### Films that contain silicon: calculated surface energy and mean nearest-neighbour distance

The table below lists the surface energy and mean nearest-neighbour distance of 14 films that contain silicon, calculated with PBEsol in Quantum ESPRESSO.

| crystal | crystal structure | film | surface energy (J/m²) | mean nearest-neighbour distance (Å) |
|---|---|---|---|---|
| TaSi2(0001) | P6_222 | 10.9 Å | 2.635 | 2.57 |
| VSi2(0001) | P6_422 | 6.3 Å | 2.411 | 2.47 |
| CoSi2(110) | P4/mmm | 5.7 Å | 1.433 | 2.28 |
| SrSi2(001) | P4_332 | 8.1 Å | 0.967 | 2.62 |
| PtIrSi2(100) | Pmn2_1 | 7.1 Å | 2.192 | 2.34 |
| FeSi2(110) | fluorite | 7.6 Å | 1.765 | 2.31 |
| NiRuSi2(100) | P2_1 | 4.6 Å | 2.710 | 2.31 |
| HfTiSi4(010) | Amm2 | 3.6 Å | 2.236 | 2.44 |
| Ti2Si3Ge(100) | C2 | 4.2 Å | 1.744 | 2.46 |
| ZnSiN2(11-20) | R3m | 4.6 Å | 1.535 | 1.74 |
| BaSrSi4(100) | I-4m2 | 6.7 Å | 0.883 | 2.62 |
| TiTaCo2Si2(100) | Pmn2_1 | 3.6 Å | 2.625 | 2.31 |
| CrMoSi2(001) | P2_1 | 4.7 Å | 2.442 | 2.33 |
| PtSi(100) | Pnma | 8.4 Å | 1.764 | 2.38 |

In this set, knowing the mean nearest-neighbour distance of a crystal says little about its surface energy. Of all entries, NiRuSi2(100) has the highest surface energy at 2.710 J/m², while BaSrSi4(100) has the lowest at 0.883 J/m².